**Density and mean nearest-neighbour distance for a set of crystals that contain indium**

Below are density and mean nearest-neighbour distance for 16 crystals that contain indium. These are calculated values, obtained with PBEsol in the unnamed plane-wave code. The atomic mass column is taken from the formula. It was not calculated.

```json
[
  {"crystal": "In4As3P (Pm)", "mean atomic mass (u)": 89.4, "density (g/cm³)": 5.4, "mean nearest-neighbour distance (Å)": 2.59},
  {"crystal": "Sc2AlInO6 (P-6m2)", "mean atomic mass (u)": 32.8, "density (g/cm³)": 4.7, "mean nearest-neighbour distance (Å)": 2.00},
  {"crystal": "AlGaIn2As2N2 (Fmm2)", "mean atomic mass (u)": 63.0, "density (g/cm³)": 5.7, "mean nearest-neighbour distance (Å)": 2.13},
  {"crystal": "Sc4Ga3InN8 (P2/m)", "mean atomic mass (u)": 38.5, "density (g/cm³)": 5.9, "mean nearest-neighbour distance (Å)": 2.12},
  {"crystal": "Al6In2As5N3 (Pm)", "mean atomic mass (u)": 50.5, "density (g/cm³)": 4.6, "mean nearest-neighbour distance (Å)": 2.13},
  {"crystal": "Ti2InNi2 (P4_2/mnm)", "mean atomic mass (u)": 65.6, "density (g/cm³)": 7.5, "mean nearest-neighbour distance (Å)": 2.53},
  {"crystal": "In2SbAs (Pmn2_1)", "mean atomic mass (u)": 106.6, "density (g/cm³)": 5.7, "mean nearest-neighbour distance (Å)": 2.68},
  {"crystal": "Sc6InN7 (C2/m)", "mean atomic mass (u)": 34.5, "density (g/cm³)": 5.0, "mean nearest-neighbour distance (Å)": 2.21},
  {"crystal": "NaIn2 (cubic Laves)", "mean atomic mass (u)": 84.2, "density (g/cm³)": 5.2, "mean nearest-neighbour distance (Å)": 3.24},
  {"crystal": "Lu3InN4 (Cmmm)", "mean atomic mass (u)": 87.0, "density (g/cm³)": 11.1, "mean nearest-neighbour distance (Å)": 2.33},
  {"crystal": "NbIn (R-3m)", "mean atomic mass (u)": 103.9, "density (g/cm³)": 8.5, "mean nearest-neighbour distance (Å)": 2.91},
  {"crystal": "InCuSe2 (Ima2)", "mean atomic mass (u)": 84.1, "density (g/cm³)": 5.8, "mean nearest-neighbour distance (Å)": 2.44},
  {"crystal": "In2HgTe4 (Aem2)", "mean atomic mass (u)": 134.4, "density (g/cm³)": 6.5, "mean nearest-neighbour distance (Å)": 2.80},
  {"crystal": "Ga2InAs2P (P3m1)", "mean atomic mass (u)": 72.5, "density (g/cm³)": 5.1, "mean nearest-neighbour distance (Å)": 2.44},
  {"crystal": "AlGaIn2As2P2 (Cm)", "mean atomic mass (u)": 67.3, "density (g/cm³)": 4.6, "mean nearest-neighbour distance (Å)": 2.44},
  {"crystal": "Y3Sc2InN6 (C2/m)", "mean atomic mass (u)": 46.3, "density (g/cm³)": 5.9, "mean nearest-neighbour distance (Å)": 2.28}
]
```

Of all crystals listed, NaIn2 has the largest mean nearest-neighbour distance (3.24 Å) and Sc2AlInO6 the smallest (2.00 Å). Crystals with a larger mean nearest-neighbour distance mostly have a higher mean atomic mass as well. Compare Ti2InNi2 with Lu3InN4. The mean nearest-neighbour distance is 2.53 Å for Ti2InNi2 and 2.33 Å for Lu3InN4. The mean atomic mass is 65.6 u for Ti2InNi2 and 87.0 u for Lu3InN4, so Ti2InNi2 has the lower mean atomic mass despite its larger mean nearest-neighbour distance.